Calculations with PBE in CP2K 2026.2 gave the surface energy, electron affinity and mean nearest-neighbour distance of 8 films that contain germanium, which are listed here.

| crystal | crystal structure | film | surface energy (J/m²) | electron affinity (eV) | mean nearest-neighbour distance (Å) |
|---|---|---|---|---|---|
| GeSnO4(010) | P2_1/c | 9.3 Å | 0.895 | 6.7 | 1.9196 |
| GeSnTeS(010) | Cm | 6.3 Å | 0.312 | 4.1 | 2.6182 |
| GeO2(001) | rutile | 4.3 Å | 2.089 | 6.4 | 1.7994 |
| Si2GeN4(010) | P2_1/m | 4.4 Å | 2.488 | 5.5 | 1.7075 |
| SiGeO4(010) | Cmmm | 9.2 Å | 1.036 | 6.0 | 1.8175 |
| Al2Ge2O7(001) | C2/c | 9.1 Å | 1.089 | 4.7 | 1.7582 |
| Ge2TeS(010) | Cm | 4.0 Å | 0.190 | 3.8 | 2.5297 |
| TiGeO4(010) | Cmmm | 6.4 Å | 0.599 | 6.3 | 1.8624 |

Across the table, the surface energy generally falls as the mean nearest-neighbour distance rises. The tendency does not hold for GeSnO4(010) and TiGeO4(010). Although GeSnO4(010) has the larger mean nearest-neighbour distance, 1.9196 Å compared with 1.8624 Å, its surface energy of 0.895 J/m² is higher than the 0.599 J/m² of TiGeO4(010).